### Calculated band gap and density of crystals of space group Cmmm that contain fluorine

Listed are 8 crystals of space group Cmmm that contain fluorine with their band gap and density, each calculated with PBEsol in VASP.

| crystal | band gap (eV) | density (g/cm³) |
|---|---|---|
| KAl2AgF8 | 3.137 | 3.87 |
| SiPbN2F2 | 0.000 | 7.07 |
| GaCuF4 | 0.000 | 4.70 |
| CuAsF4 | 0.000 | 4.47 |
| CaCoF4 | 0.190 | 3.60 |
| AlCuF4 | 0.527 | 3.84 |
| CaZnF4 | 4.839 | 3.69 |
| InCuF4 | 0.000 | 5.15 |

A larger band gap mostly goes with a lower density. The tendency does not hold for KAl2AgF8 and CaCoF4: the band gap of KAl2AgF8 is larger (3.137 eV against 0.190 eV), but its density, 3.87 g/cm³, is higher than that of CaCoF4, 3.60 g/cm³. No crystal in the table exceeds the density of SiPbN2F2 (7.07 g/cm³), and none falls below that of CaCoF4 (3.60 g/cm³). As is usual for PBEsol, the calculated band gaps tend to be smaller than measured ones.